Computed maximum zone-centre phonon frequency without LO shift, volume per atom, minimum optical phonon frequency and formation energy for a set of crystals of space group P-42m

For 11 crystals of space group P-42m, the table reports maximum zone-centre phonon frequency without LO shift, volume per atom, minimum optical phonon frequency and formation energy as obtained from calculations with PET-OMat-S. These calculations were carried out in UPET 0.3.1.

| crystal | max. phonon at Γ, no LO shift (cm⁻¹) | volume per atom (Å³) | min. optical phonon at Γ (cm⁻¹) | formation energy (eV/atom) |
|---|---|---|---|---|
| Co8BN | 636.1 | 10.6 | −121 | 0.370 |
| MgZn5P4 | 325.5 | 19.2 | −72 | −0.099 |
| Mg3Zn3As4 | 316.7 | 22.6 | −64 | −0.201 |
| Co8GeN | 733.7 | 12.1 | −64 | 0.302 |
| Zn5CdP4 | 351.6 | 19.7 | −59 | 0.024 |
| Mg3Cd3Sb4 | 230.5 | 31.2 | −32 | −0.055 |
| Si14GeSn | 486.5 | 21.4 | 88 | 0.043 |
| Al5Ga2InN8 | 771.9 | 11.5 | 139 | −1.001 |
| AlGa2AsN4 | 615.7 | 12.5 | 146 | −0.244 |
| YAlGa2N4 | 678.3 | 13.0 | 164 | −0.848 |
| ScAl2GaN4 | 684.6 | 11.9 | 201 | −1.189 |

Where the maximum zone-centre phonon frequency without LO shift is higher, the volume per atom is usually smaller. The trend does not hold for Co8GeN relative to Co8BN. The maximum zone-centre phonon frequency without LO shift is higher for Co8GeN (733.7 cm⁻¹) than for Co8BN (636.1 cm⁻¹). The volume per atom of Co8GeN (12.1 Å³) is nonetheless larger than that of Co8BN (10.6 Å³). Si14GeSn likewise breaks the pattern relative to MgZn5P4. It has the higher maximum zone-centre phonon frequency without LO shift of the two, 486.5 cm⁻¹ compared with 325.5 cm⁻¹. Its volume per atom is nonetheless larger, 21.4 Å³ compared with 19.2 Å³. The volume per atom ranges from 10.6 Å³ for Co8BN to 31.2 Å³ for Mg3Cd3Sb4. The 6 crystals that contain nitrogen have a mean volume per atom of 11.9 Å³. The remaining crystals average 22.8 Å³. A negative value in the phonon table marks an imaginary frequency. Its presence means that this form of the structure is not stable.